### The band gaps of crystals that contain sodium

The band gaps of 14 crystals that contain sodium are shown below. They were computed with GPAW at the PBEsol level. The crystal structures had been relaxed with PBE before these calculations. The mean atomic mass comes from the formula alone, not from the calculations.

```json
[
  {"crystal": "NaNO2 (Imm2)", "mean atomic mass (u)": 17, "band gap (eV)": 2.428},
  {"crystal": "NaScTi2O6 (I-42m)", "mean atomic mass (u)": 26, "band gap (eV)": 2.082},
  {"crystal": "Na3LiCl4 (P-43m)", "mean atomic mass (u)": 27, "band gap (eV)": 4.863},
  {"crystal": "Na4TeO5 (P-1)", "mean atomic mass (u)": 30, "band gap (eV)": 1.910},
  {"crystal": "KNaTaAsO6 (F-43m)", "mean atomic mass (u)": 41, "band gap (eV)": 1.947},
  {"crystal": "Na2TaNbO6 (R-3)", "mean atomic mass (u)": 42, "band gap (eV)": 2.197},
  {"crystal": "NaInO2 (R-3m)", "mean atomic mass (u)": 42, "band gap (eV)": 1.835},
  {"crystal": "Na2Ca2SbAs (P4mm)", "mean atomic mass (u)": 54, "band gap (eV)": 0.924},
  {"crystal": "BaNaZrBiO6 (F-43m)", "mean atomic mass (u)": 56, "band gap (eV)": 1.177},
  {"crystal": "KNaGeAs2 (Ima2)", "mean atomic mass (u)": 57, "band gap (eV)": 0.643},
  {"crystal": "BaNaSnBiO6 (F-43m)", "mean atomic mass (u)": 58, "band gap (eV)": 0.000},
  {"crystal": "Na6BiSb (P-6m2)", "mean atomic mass (u)": 59, "band gap (eV)": 0.000},
  {"crystal": "KNaPbN2 (P-4m2)", "mean atomic mass (u)": 59, "band gap (eV)": 0.000},
  {"crystal": "NaLiMn2Te4 (Pm)", "mean atomic mass (u)": 81, "band gap (eV)": 0.000}
]
```

Crystals with a higher mean atomic mass mostly have a smaller band gap. Na2TaNbO6 goes against this tendency when set beside Na4TeO5. Its mean atomic mass is higher (42 u against 30 u). Its band gap is larger (2.197 eV against 1.910 eV). The mean band gap is 0.392 eV for the 3 crystals that contain bismuth. It is 1.712 eV for the rest.